**A table of longitudinal speed of sound, elastic constant C13 and shear modulus for crystals of three elements**

The table lists the longitudinal speed of sound, elastic constant C13 and shear modulus of 15 crystals of three elements. All values were calculated with PET-OMAD-S in UPET 0.3.1.

| crystal | longitudinal speed of sound (km/s) | C13 (GPa) | shear modulus (GPa) |
|---|---|---|---|
| LuYAl6 (P4/mmm) | 5.5 | 38.61 | 57 |
| Cu2AgPd (P4/mmm) | 4.5 | 137.32 | 49 |
| Mg5Te3Se2 (R3m) | 3.8 | 26.31 | 11 |
| AlBO3 (R-3c) | 10.3 | 85.54 | 133 |
| Hf3Si3N8 (P31c) | 5.7 | 111.58 | 38 |
| HfMoN2 (P-3m1) | 6.5 | 226.31 | 153 |
| AlAgS2 (P3m1) | 5.1 | 58.35 | 26 |
| Zn3Te2Se (P3m1) | 3.9 | 30.79 | 25 |
| Cu2AgIr (P3m1) | 4.5 | 108.32 | 64 |
| Zn4HgTe5 (R3m) | 3.4 | 28.90 | 19 |
| KIn6Cu4 (P-6m2) | 3.5 | 41.00 | 25 |
| LiInTe2 (I-42d) | 3.0 | 21.79 | 12 |
| GeSnSe4 (I-4) | 2.3 | 16.87 | 9 |
| TiAl2Ag (P4/mmm) | 5.6 | 88.88 | 52 |
| ZnCuSe2 (R3m) | 4.0 | 53.55 | 16 |

Shear modulus and elastic constant C13 mostly rise together. A higher shear modulus usually comes with a higher elastic constant C13. AlBO3 and Cu2AgPd go against this trend. The shear modulus of AlBO3 is higher (133 GPa against 49 GPa). Yet its elastic constant C13 is lower: 85.54 GPa against 137.32 GPa. Likewise, LuYAl6 has a higher shear modulus than Hf3Si3N8 (57 GPa vs. 38 GPa) but a lower elastic constant C13 (38.61 GPa vs. 111.58 GPa).